I computed the minimum direct gap, shortest interatomic distance and width of the top valence band for 16 crystals of two elements with PBEsol, using the unnamed plane-wave code, and collect the results in the following table.

| crystal | minimum direct gap (eV) | shortest distance (Å) | top valence band width (eV) |
|---|---|---|---|
| FeS2 (Pnnm) | 1.23 | 2.19 | 1.1 |
| TeO2 (fluorite) | 2.60 | 2.31 | 3.4 |
| HfS2 (CdI2 type) | 1.50 | 2.52 | 2.4 |
| AgCl (rock salt) | 3.03 | 2.72 | 2.6 |
| Be2C (Fm-3m) | 4.12 | 1.87 | 6.0 |
| AlAs (zinc blende) | 1.91 | 2.46 | 2.8 |
| HgO (P3_121) | 1.55 | 2.03 | 0.6 |
| SrTe (rock salt) | 2.33 | 3.30 | 1.6 |
| LiC (Immm) | 3.43 | 1.26 | 0.9 |
| CdI2 (CdI2 type) | 2.56 | 2.95 | 1.5 |
| TlBr (zinc blende) | 2.91 | 3.17 | 1.4 |
| MoS2 (2H-MoS2 type) | 1.79 | 2.38 | 1.9 |
| PbTe (rock salt) | 0.65 | 3.22 | 2.9 |
| SnSe (GeS type) | 0.52 | 2.73 | 1.9 |
| BAs (P4_2/mnm) | 1.08 | 2.04 | 3.6 |
| TiO2 (rutile) | 1.87 | 1.94 | 1.6 |

The shortest interatomic distance is largest for SrTe, with 3.30 Å, and smallest for LiC, with 1.26 Å. The shortest interatomic distance and the minimum direct gap do not appear to be related in any clear way here. The shortest interatomic distance is nearly the same for TlBr and PbTe (3.17 Å and 3.22 Å), yet their minimum direct gaps differ clearly: 2.91 eV and 0.65 eV. The mean shortest interatomic distance is 2.94 Å among the 3 crystals that contain tellurium and 2.33 Å among the others.